# Computed longitudinal speed of sound and Debye temperature of selected crystals of space group Pm-3n

For 9 crystals of space group Pm-3n, longitudinal speed of sound and Debye temperature were computed at the r2SCAN level using the unnamed plane-wave code and are summarized in the table.

| crystal | longitudinal speed of sound (km/s) | elastic Debye temperature (K) |
|---|---|---|
| V3Ni | 7.09 | 551.67 |
| Nb3Si | 6.19 | 419.78 |
| Nb3Ni | 5.94 | 411.27 |
| Nb3Ir | 5.76 | 400.20 |
| AlW3 | 5.51 | 419.52 |
| Zr3Al | 5.36 | 352.80 |
| Nb3Bi | 5.00 | 324.91 |
| Ta3Si | 4.71 | 314.24 |
| Hf3Ge | 3.84 | 246.26 |

Crystals with a higher longitudinal speed of sound tend to have a higher Debye temperature. For Nb3Ni and AlW3 the trend does not hold: Nb3Ni has the higher longitudinal speed of sound (5.94 km/s, 5.51 km/s for AlW3), and its Debye temperature of 411.27 K is lower than the 419.52 K of AlW3.